## Computed Debye temperature and bulk modulus across crystals that contain arsenic

For 7 crystals that contain arsenic, Debye temperature and bulk modulus were computed with SIESTA at the revPBE level and are collected below.

```
crystal             elastic Debye temperature (K)  bulk modulus (GPa)
K4HgAs2 (R-3m)                                154                  18
InAs (zinc blende)                            232                  47
Al3SbAs2 (Imm2)                               346                  58
GaAs (zinc blende)                            323                  58
CsHg4As3 (P4/mmm)                             108                  23
Al3As2P (P3m1)                                428                  70
Al3Sb2As (Imm2)                               313                  53
```

Crystals with a higher Debye temperature tend to have a higher bulk modulus as well. An exception is K4HgAs2, whose Debye temperature of 154 K exceeds that of CsHg4As3 (108 K), yet whose bulk modulus (18 GPa) is lower than that of CsHg4As3 (23 GPa). We find the lowest bulk modulus for K4HgAs2, 18 GPa, and the highest for Al3As2P, 70 GPa.